Listed here are 15 crystals of space group Cm with their mean nearest-neighbour distance, density and bulk modulus, calculated at the PET-OMat-S level using UPET. I obtained the mean atomic mass from the formula, not from the calculations.

```
crystal        mean nearest-neighbour distance (Å)  density (g/cm³)  bulk modulus (GPa)  mean atomic mass (u)
In5Sb2As2P                                  2.6825            5.254                44.0                  99.8
Al3GaIn2Sb5As                               2.6577            4.751                45.4                  88.7
TaAl6Cu2Mo2                                 2.6280            6.670               136.7                  60.2
ZnIn2TeSe3                                  2.5721            5.160                28.5                  94.2
AlGa4As5                                    2.4886            4.755                60.8                  68.0
Hf2CoPt3Si4                                 2.4354           12.086               180.6                 111.3
Al2AsP                                      2.4087            2.994                73.9                  40.0
Si7Ge5                                      2.3924            3.574                73.1                  46.6
Y2Sc2AlInN6                                 2.2232            5.484               150.0                  41.1
AlB3Bi2As2                                  2.2225            6.595                76.5                  78.4
Sc2GaIn3N6                                  2.2196            6.726               157.8                  49.0
ZrNb3C2                                     2.2158            7.304               178.3                  65.7
MnCr2CoB2                                   2.1356            7.356               251.6                  39.9
MnCdO2                                      2.1221            5.314                97.3                  49.8
SiC11                                       1.5675            3.414               352.4                  13.4
```

SiC11 has the highest bulk modulus in the table, at 352.4 GPa, while ZnIn2TeSe3 has the lowest, at 28.5 GPa. The table shows a general trend of lower bulk moduli in crystals with larger mean nearest-neighbour distances. Compared with MnCdO2, Hf2CoPt3Si4 has a larger mean nearest-neighbour distance, 2.4354 Å against 2.1221 Å. Its bulk modulus, however, is higher: 180.6 GPa for Hf2CoPt3Si4 and 97.3 GPa for MnCdO2. The mean bulk modulus is 60.1 GPa for the 5 crystals that contain arsenic and 160.6 GPa for the others. Although the mean nearest-neighbour distance is almost equal for MnCr2CoB2 (2.1356 Å) and MnCdO2 (2.1221 Å), the bulk modulus is 251.6 GPa for MnCr2CoB2 and 97.3 GPa for MnCdO2.